For 9 crystals of space group I4mm that contain nitrogen we calculated the lattice parameter a and minimum optical phonon frequency with PET-OMAD-S in UPET, and the table collects those values.

| crystal | a (Å) | min. optical phonon at Γ (cm⁻¹) |
|---|---|---|
| ScAlGaN3 | 3.0497 | 145.06 |
| ZrHfSiN3 | 3.0967 | -364.66 |
| ScAlInN3 | 3.1463 | -108.82 |
| Sc4GaIn2N7 | 3.1877 | -99.21 |
| LuScGaN3 | 3.1975 | -69.10 |
| Sc3InBN5 | 3.2042 | -597.98 |
| YScGaN3 | 3.2178 | -176.44 |
| YScAlN3 | 3.2250 | -202.01 |
| YSc3InN5 | 3.2574 | 103.09 |

Knowing the minimum optical phonon frequency of a crystal in this table doesn't really tell you much about its lattice parameter a.

One thing to keep in mind when reading the table: the negative phonon frequencies are really imaginary frequencies, and they mean the structure is not stable as it stands.